**Volume per atom and longitudinal speed of sound of crystals that contain tungsten**

We calculated the volume per atom and longitudinal speed of sound of 6 crystals that contain tungsten with PBEsol, using GPAW 26.7.0. The results are listed below.

```
crystal           volume per atom (Å³)  longitudinal speed of sound (km/s)
PtWMo2 (P4/mmm)                   15.2                                5.50
Cs2WCl6 (Fm-3m)                   28.6                                2.27
HfWO5 (Pmma)                      12.5                                6.17
ZrWN (P3m1)                       13.7                                5.96
TiWSi2Ge2 (P4mm)                  14.4                                6.47
Rb2WCl6 (Fm-3m)                   26.3                                2.59
```

Compared pair by pair, the crystal whose volume per atom is larger usually has the lower longitudinal speed of sound. TiWSi2Ge2 and HfWO5 run counter to this tendency. The volume per atom of TiWSi2Ge2 (14.4 Å³) exceeds that of HfWO5 (12.5 Å³), whereas the longitudinal speed of sound of TiWSi2Ge2 (6.47 km/s) is higher than that of HfWO5 (6.17 km/s). The volume per atom ranges from 12.5 Å³ for HfWO5 to 28.6 Å³ for Cs2WCl6.